**Crystals of space group R3m: minimum optical phonon frequency, mean nearest-neighbour distance and maximum zone-centre phonon frequency without LO shift**

The minimum optical phonon frequency, mean nearest-neighbour distance and maximum zone-centre phonon frequency without LO shift of 7 crystals of space group R3m were calculated with PET-OMat-S in UPET and are tabulated below.

\begin{tabular}{lrrr}
\hline
crystal & min. optical phonon at Γ (cm⁻¹) & mean nearest-neighbour distance (Å) & max. phonon at Γ, no LO shift (cm⁻¹) \\
\hline
CrAgTe2 & 53.38 & 2.74 & 215.0 \\
Fe2CoPd & 43.90 & 2.52 & 270.1 \\
Al3AsS3 & 72.41 & 2.43 & 291.1 \\
CoNiPdIrSi8 & 52.08 & 2.37 & 377.4 \\
AlCuAsCl & -47.22 & 2.34 & 385.0 \\
ZrTiWC2 & 120.47 & 2.17 & 592.4 \\
Fe3PO7 & 38.76 & 1.76 & 1028.3 \\
\hline
\end{tabular}

The table shows no clear relation between minimum optical phonon frequency and mean nearest-neighbour distance. In the table, negative phonon frequencies denote imaginary frequencies, which indicate that the structure is not stable in this form.